Calculations with LDA in GPAW gave the formation energies shown here. The table contains 19 crystals that contain aluminium. The mean atomic mass follows directly from the formula of each crystal.

| crystal | structure | mean atomic mass (u) | formation energy (eV/atom) |
|---|---|---|---|
| AlW3 | Fm-3m | 144.6 | 0.153 |
| AlSbAsP | P3m1 | 63.7 | -0.050 |
| AlMo6Sn | Pm-3 | 90.2 | -0.125 |
| Ti2TaAl10W3 | P4mm | 68.6 | -0.199 |
| AlMo6Ge | Pm-3 | 84.4 | -0.247 |
| Al8Cu3Ru | C222 | 42.3 | -0.249 |
| AlIn5PN5 | P3m1 | 58.5 | -0.274 |
| AlGa2InAs4 | P3m1 | 72.6 | -0.297 |
| Al3Ga2In3As8 | Pm | 72.8 | -0.322 |
| Al2NiCu | P-6m2 | 44.1 | -0.325 |
| Ti4TaNb2Al9 | Pmmm | 50.1 | -0.352 |
| Al2GaNi9 | P4/mmm | 54.3 | -0.421 |
| NbAlCuPt | F-43m | 94.6 | -0.430 |
| Al2NiCu | P4/mmm | 44.1 | -0.474 |
| Al3Co2Ag | P4/mmm | 51.1 | -0.481 |
| AlGaIn2S6 | P-6m2 | 51.9 | -0.736 |
| AlAgS2 | I-42d | 49.7 | -0.843 |
| GaAlN2 | P-4m2 | 31.2 | -1.189 |
| CaLaTiAlO6 | F-43m | 35.0 | -3.583 |

In most cases, the crystal with the higher formation energy also has the higher mean atomic mass. Some pairs break this pattern. Al8Cu3Ru and NbAlCuPt form an exception. The formation energy of Al8Cu3Ru is -0.249 eV/atom, against -0.430 eV/atom for NbAlCuPt. The mean atomic mass of Al8Cu3Ru is 42.3 u, which is lower than the 94.6 u of NbAlCuPt.